The elastic constant C13 and maximum zone-centre phonon frequency without LO shift of 14 crystals of space group P-6 that contain nitrogen fill the table below. None of these numbers is measured. MACE 0.3.16 computes them all with MACE-MPA-0.

| crystal | C13 (GPa) | max. phonon at Γ, no LO shift (cm⁻¹) |
|---|---|---|
| Si3Pb3N8 | 27.67 | 790.87 |
| Hf3Si3N8 | 91.55 | 787.66 |
| Ti3Si3N8 | 76.23 | 733.09 |
| Ge3Sn3N8 | 72.04 | 728.79 |
| Hf2Ti3CrN6 | 93.38 | 600.27 |
| TaCrWN3 | 224.64 | 584.56 |
| Hf3Sn3P5N3 | 48.76 | 568.91 |
| TaNbCN | 195.64 | 552.35 |
| Ta2NbN3 | 266.44 | 546.76 |
| TaMoN2 | 182.70 | 543.89 |
| TaWMoN3 | 248.94 | 540.49 |
| NbRuN2 | 153.63 | 518.52 |
| Ta2VN3 | 149.91 | 479.15 |
| Ta2WN3 | 229.99 | 454.51 |

Between Ta2WN3, at 454.51 cm⁻¹, and Si3Pb3N8, at 790.87 cm⁻¹, lie the maximum zone-centre phonon frequencies without LO shift of all the other crystals. Crystals with a higher elastic constant C13 mostly have a lower maximum zone-centre phonon frequency without LO shift. Compare TaCrWN3 with Ta2VN3. The elastic constant C13 is higher for TaCrWN3, 224.64 GPa against 149.91 GPa, and still the maximum zone-centre phonon frequency without LO shift of TaCrWN3 is higher: 584.56 cm⁻¹ against 479.15 cm⁻¹.